Calculated band gap, mean nearest-neighbour distance and Debye temperature of crystals of space group I-4

With PBEsol in the unnamed code, the band gap, mean nearest-neighbour distance and Debye temperature were calculated for 15 crystals of space group I-4. The table collects the results.

```
crystal      band gap (eV)  mean nearest-neighbour distance (Å)  elastic Debye temperature (K)
Hg2GeSnAs4             0.0                               2.5231                         215.65
BeCu2GeTe4             0.0                               2.4830                         250.05
LiCuHgPbTe4            0.0                               2.6379                         137.91
Cd2SiGeAs4             0.1                               2.4407                         274.38
Be2SiSnP4              0.8                               2.2138                         527.12
CdCuAgSiS4             0.9                               2.2563                         282.30
InTlTeS4               1.0                               2.5330                         170.07
ZnAlGaSiAs4            1.1                               2.3973                         358.50
Al2CuAuS4              1.2                               2.2930                         274.27
Mg2SiGeP4              1.3                               2.3306                         409.73
GaCuSiSe4              1.4                               2.3308                         266.26
HfSnS4                 1.4                               2.3927                         136.85
SrCaAu4O8              1.7                               2.0719                         315.40
MgZnGaAgS4             1.8                               2.3358                         295.46
LiAgB2S4               1.9                               2.0650                         430.79
```

At the top end of the Debye temperature range stands Be2SiSnP4 with 527.12 K. The bottom end is HfSnS4 with 136.85 K. A larger mean nearest-neighbour distance usually comes with a lower Debye temperature in this table, with some exceptions. One exception is ZnAlGaSiAs4: its mean nearest-neighbour distance is larger than that of Al2CuAuS4 (2.3973 Å against 2.2930 Å), yet its Debye temperature is higher, at 358.50 K against 274.27 K. For ZnAlGaSiAs4 the mean nearest-neighbour distance is 2.3973 Å, for HfSnS4 it is 2.3927 Å, almost the same. The Debye temperature differs clearly, with 358.50 K for ZnAlGaSiAs4 and 136.85 K for HfSnS4. A mean Debye temperature of 186.01 K is found for the 3 crystals that contain tellurium, and one of 315.56 K for all others. Not all of the crystals here are known to be makeable, and calculations like these cannot show it. Some exist only on paper.